The values of minimum direct gaps shown here for 7 crystals of space group Pmn2_1 come from LDA calculations carried out in GPAW. The crystal structures were relaxed beforehand with PBE. No calculation is needed for the mean atomic mass, which is fixed by the chemical formula.

| crystal | minimum direct gap (eV) | mean atomic mass (u) |
|---|---|---|
| Cs2InAuI6 | 0.23 | 133.9 |
| Cs2InAuBr6 | 0.45 | 105.7 |
| FePCl | 0.59 | 40.8 |
| Cs2InAuCl6 | 0.80 | 79.0 |
| MgCdTe2 | 1.12 | 98.0 |
| BaCaH4 | 2.92 | 30.2 |
| Sc2ZrPbO6 | 2.96 | 48.4 |

Of all the entries, Sc2ZrPbO6 comes out with the largest minimum direct gap (2.96 eV) and Cs2InAuI6 with the smallest minimum direct gap (0.23 eV). On the whole, crystals with a larger minimum direct gap have a lower mean atomic mass, though the trend is not strict. Comparing MgCdTe2 and FePCl shows an exception. The minimum direct gap is larger for MgCdTe2 (1.12 eV) than for FePCl (0.59 eV). The mean atomic mass, however, is higher for MgCdTe2 (98.0 u) than for FePCl (40.8 u).

It should be kept in mind that this sort of calculation does not establish whether the crystals can be made, and some are purely hypothetical.